Crystals of four elements: bulk modulus and elastic constant C11

This table gives calculated bulk modulus and elastic constant C11 for 9 crystals of four elements. The method is PET-OMAD-S, and the calculations were done in UPET 0.3.1.

\begin{tabular}{lrrr}
\hline
crystal & structure & bulk modulus (GPa) & C11 (GPa) \\
\hline
Zn2CdHgSe4 & P3m1 & 55 & 77.34 \\
Zr2Ta2CN & P3m1 & 180 & 325.46 \\
Y3ZnTlP4 & P-43m & 43 & 63.91 \\
TiRuCN & R3m & 259 & 500.54 \\
GeSn2Te2Se & P3m1 & 38 & 71.50 \\
Mg2AlAgTe4 & I-42m & 40 & 52.94 \\
AlGa3SbAs3 & P3m1 & 59 & 104.33 \\
Nb2VCN2 & I4mm & 285 & 483.41 \\
Y6SiPbC2 & P4/mmm & 80 & 189.24 \\
\hline
\end{tabular}

Where the bulk modulus is higher, the elastic constant C11 is mostly higher too. Not every crystal fits. Y3ZnTlP4 has the higher bulk modulus (43 GPa, against 38 GPa for GeSn2Te2Se) but the lower elastic constant C11 (63.91 GPa, against 71.50 GPa).